**Calculated formation energy and band gap for crystals of space group P3**

The table lists the formation energy and band gap of 9 crystals of space group P3, calculated with PBE in VASP 6.6.1. The mean atomic mass column is derived from each formula rather than computed.

| crystal | mean atomic mass (u) | formation energy (eV/atom) | band gap (eV) |
|---|---|---|---|
| SiGeO4 | 27.5 | −2.187 | 3.69 |
| WSi2GeO8 | 36.7 | −1.986 | 0.00 |
| Si2Sb3AsO14 | 36.0 | −1.497 | 1.77 |
| K3S2O | 32.9 | −1.020 | 1.42 |
| TiWCN | 64.4 | −0.553 | 0.00 |
| Si2GeSnS8 | 42.0 | −0.242 | 0.71 |
| Si2GeSnSe8 | 73.3 | −0.103 | 0.00 |
| Si5Ge7 | 54.1 | 0.032 | 0.16 |
| Si2GeSnTe8 | 105.7 | 0.192 | 0.00 |

Averaged over the 4 crystals that contain oxygen, the band gap is 1.72 eV, against 0.17 eV for the rest. In most pairs, the crystal with the larger band gap has the lower mean atomic mass. Si5Ge7 and WSi2GeO8 run against this tendency: Si5Ge7 has the larger band gap (0.16 eV against 0.00 eV), yet its mean atomic mass is higher, 54.1 u against 36.7 u.